Values of minimum optical phonon frequency and maximum zone-centre phonon frequency without LO shift for 12 crystals of space group R3 are given below. They were computed with UPET 0.3.1 using PET-OMat-S+D3(BJ).

```
crystal        min. optical phonon at Γ (cm⁻¹)  max. phonon at Γ, no LO shift (cm⁻¹)
VAl3O6                                   261.5                                 714.4
Si3Ge3N8                                 167.5                                 901.7
Zr3Si3N8                                 105.4                                 902.5
Sr2CaGa3Si3H3                             99.3                                1139.0
Sr2CaGa3Ge3H3                             93.5                                1171.4
Sr2CaGa3Sn3H3                             72.8                                1241.8
Sn3SeS5                                   70.4                                 325.6
Zn2SiGeSe6                                55.8                                 349.8
BiSbI6                                    35.0                                 151.7
AlGa4InSb6                                33.8                                 309.7
SnPbBr6                                   30.8                                 195.5
TiPbI6                                    27.8                                 184.2
```

The data show a general tendency for maximum zone-centre phonon frequency without LO shift to increase as minimum optical phonon frequency increases. The tendency does not hold for VAl3O6 compared with Sr2CaGa3Sn3H3. Although VAl3O6 has the higher minimum optical phonon frequency (261.5 cm⁻¹, against 72.8 cm⁻¹ for Sr2CaGa3Sn3H3), its maximum zone-centre phonon frequency without LO shift of 714.4 cm⁻¹ is lower than the 1241.8 cm⁻¹ of Sr2CaGa3Sn3H3. Likewise, Si3Ge3N8 (minimum optical phonon frequency 167.5 cm⁻¹, maximum zone-centre phonon frequency without LO shift 901.7 cm⁻¹) and Sr2CaGa3Ge3H3 (minimum optical phonon frequency 93.5 cm⁻¹, maximum zone-centre phonon frequency without LO shift 1171.4 cm⁻¹) do not follow the tendency: Si3Ge3N8 has the higher minimum optical phonon frequency, but its maximum zone-centre phonon frequency without LO shift is lower.